Listed below are 20 crystals of space group R-3m with their density of states near the Fermi level and volume per atom, calculated in GPAW 26.7.0 at the PBE level.

| crystal | DOS within 0.2 eV of the Fermi level (states/eV per atom) | volume per atom (Å³) |
|---|---|---|
| CoPtSi4 | 0.19 | 14.59 |
| Hf2PN | 0.23 | 14.82 |
| ZrWC2 | 0.29 | 11.51 |
| In5Bi | 0.31 | 32.63 |
| Li4InAuSn2 | 0.31 | 18.39 |
| Al2Cu5Rh | 0.31 | 12.92 |
| Mn2GaAg4Si | 0.33 | 16.41 |
| La2AgAu4Sn | 0.39 | 23.51 |
| InHg | 0.42 | 27.02 |
| Cu5Pt | 0.43 | 15.46 |
| In2SbP | 0.49 | 24.85 |
| ZrMoN2 | 0.55 | 11.03 |
| In4CoAu | 0.60 | 22.16 |
| Ti2C | 0.64 | 13.23 |
| ZnNi | 0.76 | 12.23 |
| ReMo | 0.91 | 15.42 |
| CoAg | 0.97 | 14.57 |
| NbMn | 0.99 | 14.91 |
| RuRe | 1.01 | 14.37 |
| Co3AgW2 | 1.57 | 13.47 |

In the table, the volume per atom of In5Bi (32.63 Å³) is the largest, and that of ZrMoN2 (11.03 Å³) the smallest. Within this table, knowing the volume per atom of a crystal does not indicate its density of states near the Fermi level.

The densities here are probably slightly too low, since PBE usually gives volumes slightly larger than measured.